# Calculated effective hole mass, effective electron mass and band gap of crystals of three elements

For 10 crystals of three elements, the effective hole mass, effective electron mass and band gap were calculated with TPSS using Quantum ESPRESSO 7.5, and the results are collected in the following table. Structural relaxation was done separately, with PBEsol, before the properties were calculated. While the other quantities were calculated, the mean atomic mass is obtained simply from the formula.

```
crystal,structure,hole mass (mₑ),mean atomic mass (u),electron mass (mₑ),band gap (eV)
YPO4,I4_1/amd,2.84,30.65,1.52,6.4
ZrSiC2,Cm,0.52,35.83,0.64,0.4
RbK3H4,Pm-3m,1.14,25.85,0.53,3.6
BaBrF,P4/nmm,1.10,78.74,0.51,5.0
Rb3KH4,Pm-3m,0.93,37.44,0.53,3.1
Y3Si6N11,P4bm,1.54,29.47,1.97,3.2
ZrPCl,P-4m2,0.83,52.55,0.25,0.6
Cs3I2Br,C2/m,1.12,122.07,0.30,4.3
Cs2IBr,P4/mmm,0.79,118.16,0.32,4.4
Na3BrCl2,P-3m1,1.19,36.63,0.37,4.6
```

In this set, Y3Si6N11 stands at the top in effective electron mass, with 1.97 mₑ, and ZrPCl at the bottom, with 0.25 mₑ. In general, the effective electron mass is smaller where the mean atomic mass is higher, with some exceptions.

The comparison of YPO4 with RbK3H4 runs against this pattern. Although YPO4 has a higher mean atomic mass (30.65 u versus 25.85 u), its effective electron mass of 1.52 mₑ is larger than that of RbK3H4 (0.53 mₑ). Likewise, Cs2IBr has a higher mean atomic mass than ZrPCl (118.16 u and 52.55 u, respectively), and yet its effective electron mass is larger, with 0.32 mₑ compared with 0.25 mₑ. If the table is divided into the 4 crystals that contain bromine and the others, the mean effective electron mass of the two groups is 0.38 mₑ and 0.91 mₑ respectively.